### Computed net spin moment per atom and lattice parameter a of selected crystals of space group Im-3

The following 12 crystals of space group Im-3 were calculated with PBE+U, using VASP. For each crystal the table shows the net spin moment per atom and lattice parameter a.

| crystal | net moment per atom (μB) | a (Å) |
|---|---|---|
| Mn5Ni3O12 | 0.05 | 7.30 |
| SrCr3Bi4O12 | 0.18 | 8.32 |
| Cr4Co3AgO12 | 0.20 | 7.39 |
| BaCo3Ir4O12 | 0.26 | 7.64 |
| SrNi3Sn4O12 | 0.30 | 7.82 |
| GdMn4Cu3O12 | 0.37 | 7.43 |
| CaTi4Cr3O12 | 0.60 | 7.55 |
| Mn3ZnNi4O12 | 0.75 | 7.33 |
| YMn4Cu3O12 | 0.80 | 7.42 |
| NaCr7O12 | 0.95 | 7.44 |
| NaV3Mn4O12 | 1.00 | 7.48 |
| Mn4CdCo3O12 | 1.05 | 7.42 |

SrCr3Bi4O12 has the largest lattice parameter a in the table (8.32 Å), and Mn5Ni3O12 the smallest (7.30 Å). Knowing the net spin moment per atom of a crystal in this table tells you little about its lattice parameter a.